# Calculated values for crystals of space group P3m1 that contain nitrogen, densities of states near the Fermi level

For 7 crystals of space group P3m1 that contain nitrogen we calculated the densities of states near the Fermi level with PBEsol, using GPAW. The results are collected in the table below. Structural relaxation was done separately, with PBE, ahead of the calculations reported here. Do not count the mean atomic mass among the computed results. It is fixed by the formula.

| crystal | DOS within 0.2 eV of the Fermi level (states/eV per atom) | mean atomic mass (u) |
|---|---|---|
| NbCr2CN2 | 0.363 | 39 |
| NbMo2CN2 | 0.330 | 54 |
| NbCrW3N5 | 0.578 | 77 |
| NbW2CN2 | 0.321 | 83 |
| Ti2VCN2 | 0.463 | 31 |
| AlGa3PN3 | 0.060 | 39 |
| AlInSb2N4 | 0.412 | 55 |

The highest density of states near the Fermi level in the table belongs to NbCrW3N5, and the lowest density of states near the Fermi level belongs to AlGa3PN3. No clear trend links mean atomic mass to density of states near the Fermi level in this set of crystals. For NbCr2CN2 0.363 states/eV per atom, NbMo2CN2 0.330 states/eV per atom, NbW2CN2 0.321 states/eV per atom, where only one element changes down a group of the periodic table, the density of states near the Fermi level decreases throughout.

The calculations cover structures regardless of whether they can be made. Some of these crystals exist only on paper.